We calculated the elastic constant C11, elastic constant C12 and elastic constant C44 of 18 crystals of space group P4/mmm with PBE, using SIESTA, and the results are collected in the table. The mean atomic mass comes straight from the formula and is not an outcome of the calculations.

```
crystal    C11 (GPa)  mean atomic mass (u)  C12 (GPa)  C44 (GPa)
HfTiN2        482.41                  63.6     193.12        137
LiAgO         136.63                  43.6      11.84         18
TaCo2Rh       385.75                 100.4     202.34        178
SrCaAsBr       63.04                  70.6      30.87         16
TiAl6W        207.70                  49.2     114.36        101
K2AlF5         56.95                  25.0       6.79         16
K5ICl4         23.59                  46.4      11.69          3
Cr2FeRuN      566.52                  55.0     162.01        144
CdHgS2        111.61                  94.3      55.82         27
Ca2AsH         90.30                  39.0      33.96         19
Sc2BiBrO4     153.32                  55.3      85.19          5
Mg2AsH        112.94                  31.1      45.81         25
CdCuO2        282.92                  52.0     166.71         21
Li2MgSn        77.19                  39.2      -3.85         38
Ba2ZrSnO6     270.77                  58.1      71.19         89
HgRu2Si       310.46                 107.7     141.26         96
KNaH2          34.36                  16.0       7.91         14
Mg4SiGe       112.95                  33.0      22.14         43
```

- On the whole, crystals with a higher elastic constant C11 also have a higher elastic constant C44, though the pattern is not without exceptions.
- One exception is Sc2BiBrO4 compared with Li2MgSn. Although the elastic constant C11 of Sc2BiBrO4 is higher, at 153.32 GPa against 77.19 GPa, its elastic constant C44 of 5 GPa is lower than the 38 GPa of Li2MgSn.
- The 3 crystals that contain potassium have a mean elastic constant C44 of 11 GPa, the others one of 64 GPa.
- The highest elastic constant C44 in the table belongs to TaCo2Rh, at 178 GPa, and the lowest to K5ICl4, at 3 GPa.